**Overview of electron–phonon coupling constant, electron mean free path at 300 K, product of resistivity and mean free path and phonon-limited resistivity at 300 K in crystals that contain magnesium**

Calculated with PBEsol in the unnamed code, the electron–phonon coupling constant, electron mean free path at 300 K, product of resistivity and mean free path and phonon-limited resistivity at 300 K of 11 crystals that contain magnesium are collected in the table below.

```
crystal	structure	electron–phonon coupling λ	electron mean free path at 300 K (nm)	resistivity × mean free path (×10⁻¹⁶ Ω m²)	resistivity from phonons at 300 K (μΩ cm)
MgCu2	cubic Laves	0.225	19	8.1	5
MgAg	CsCl type	0.232	25	9.1	4
Mg2Zn	antifluorite	0.294	19	9.2	5
LiMg	P4/mmm	0.311	16	9.8	7
MgCuSn	half-Heusler	0.258	20	10.7	5
MgZr2Ti	P4/mmm	0.563	4	13.4	41
SrMg2AlIn	I4mm	0.355	9	14.6	18
LaMg2	cubic Laves	0.705	3	15.5	64
MgPd3	I4/mmm	0.161	17	16.9	13
Lu3MgO	Pm-3m	0.312	7	19.2	30
Y3Mg2In	P-3m1	0.306	4	21.3	57
```

With 21.3 ×10⁻¹⁶ Ω m², Y3Mg2In has the largest product of resistivity and mean free path listed, while MgCu2 has the smallest at 8.1 ×10⁻¹⁶ Ω m². In most cases, the crystals whose product of resistivity and mean free path is larger also have a higher phonon-limited resistivity at 300 K. One exception is MgPd3: its product of resistivity and mean free path is larger than that of MgZr2Ti (16.9 ×10⁻¹⁶ Ω m² against 13.4 ×10⁻¹⁶ Ω m²), yet its phonon-limited resistivity at 300 K is lower (13 μΩ cm against 41 μΩ cm).